### Net spin moments per atom of crystals of two elements

I ran HSEsol calculations in the unnamed plane-wave code for 8 crystals of two elements, and the table collects their net spin moments per atom. I took the mean atomic mass straight from the formula, not from the calculations.

| crystal | structure | net moment per atom (μB) | mean atomic mass (u) |
|---|---|---|---|
| CoSi | CsCl type | 0.476 | 44 |
| Co3Pt | Cu3Au type | 1.565 | 93 |
| CoW | CsCl type | 1.269 | 121 |
| Fe3Pt | Cu3Au type | 2.450 | 91 |
| ZrCo | CsCl type | 0.506 | 75 |
| CoW | R-3m | 0.962 | 121 |
| CrS | NiAs type | 2.000 | 42 |
| VCo | CsCl type | 0.996 | 55 |

Net spin moment per atom ranges from 0.476 μB for CoSi up to 2.450 μB for Fe3Pt. Between net spin moment per atom and mean atomic mass there is no clear pattern in this table.